vdW-DF3-opt2 calculations in Quantum ESPRESSO gave the mean nearest-neighbour distance and density listed here for 11 crystals that contain mercury. The mean atomic mass column is derived from the formula, not computed.

```
crystal             mean nearest-neighbour distance (Å)  density (g/cm³)  mean atomic mass (u)
Ag3Hg (Cu3Au type)                                 2.95             11.9                131.05
HgTe (zinc blende)                                 2.86              7.6                164.09
HgSe (zinc blende)                                 2.69              7.8                139.78
HgCdSe2 (P-4m2)                                    2.67              6.6                117.74
AlCu5Hg2 (I4/mmm)                                  2.57             10.9                 93.24
AlAgHg2Se4 (I-42m)                                 2.51              6.6                106.49
Zn2HgS3 (Imm2)                                     2.37              5.5                 71.25
Cu2HgSnS4 (I-42m)                                  2.36              5.6                 71.83
Cu2HgSnS4 (I-4)                                    2.35              5.6                 71.83
Mg4ZnHgO6 (P-3m1)                                  2.14              6.1                 38.27
HgH6C2 (P2_1/c)                                    1.22              4.0                 25.63
```

Mean atomic mass and mean nearest-neighbour distance mostly rise together: a higher mean atomic mass usually means a larger mean nearest-neighbour distance. Not all crystals follow this. Cu2HgSnS4 (I-4) has a higher mean atomic mass than Zn2HgS3 (71.83 u against 71.25 u) but a smaller mean nearest-neighbour distance (2.35 Å against 2.37 Å). At 2.95 Å, the mean nearest-neighbour distance of Ag3Hg is the largest in the table. At 1.22 Å, that of HgH6C2 is the smallest.